For this report I calculated the density and volume per atom of 9 crystals of two elements, using PBE in VASP 6.6.1, and the results are gathered in the table below. The mean atomic mass was not calculated but simply worked out from each formula.

\begin{tabular}{lrrr}
\hline
crystal & density (g/cm³) & volume per atom (Å³) & mean atomic mass (u) \\
\hline
Na2H (Fmmm) & 1.1 & 22.65 & 15.7 \\
CsH2 (P4/nmm) & 3.7 & 20.16 & 45.0 \\
W2Si (antifluorite) & 13.1 & 16.77 & 131.9 \\
TiTa2 (P6/mmm) & 12.0 & 18.85 & 136.6 \\
Be5Te2 (P4/mmm) & 2.5 & 28.03 & 42.9 \\
Co2Ru (antifluorite) & 8.6 & 14.14 & 73.0 \\
Ge3Sn2 (P4mm) & 5.9 & 25.69 & 91.1 \\
PtB (NiAs type) & 14.5 & 11.82 & 102.9 \\
Ni3Si (Cu3Au type) & 7.9 & 10.78 & 51.0 \\
\hline
\end{tabular}

The data suggest that the volume per atom tends to decrease as the density increases, even if not every crystal follows this. W2Si and Ni3Si are a case where the tendency fails, since W2Si has the higher density (13.1 g/cm³ compared with 7.9 g/cm³) but a volume per atom that is larger (16.77 Å³ compared with 10.78 Å³). Although W2Si has the larger volume per atom, it is the denser of the two because its atoms are heavier on average, at 131.9 u compared with 51.0 u for Ni3Si. Density is the mean atomic mass divided by the volume per atom, so this fully accounts for the difference.